### Data set: crystals of three elements and their net spin moments per atom

This exercise uses calculated data for 10 crystals of three elements. The table gives net spin moments per atom, obtained with PBEsol+U in SIESTA 5.4.2. Before these calculations, all structures had been relaxed with PBE. The mean atomic masses require no calculation. They are taken from the formulas.

```
crystal,structure,mean atomic mass (u),net moment per atom (μB)
KCoO2,I-42d,32.5,0.0
SrCrO2,P4/mmm,42.9,0.0
MnGeO4,Cmmm,31.9,0.0
MnNi6O8,R-3m,35.7,0.2
Li2MnF6,P-31c,20.3,0.3
RbNiBr3,P6_3/mmc,76.8,0.4
RbNiI3,P6_3/mmc,105.0,0.4
RbNiCl3,P6_3/mmc,50.1,0.4
MgNiO2,R-3m,28.7,0.5
CaMnF4,I4/mcm,28.5,0.8
```

We now average the net spin moment per atom over two groups. For the 5 crystals that contain oxygen, the mean is 0.1 μB. For all others it is 0.5 μB. Sorting by the net spin moment per atom does not put the mean atomic mass in any clear order. The two quantities appear unrelated here.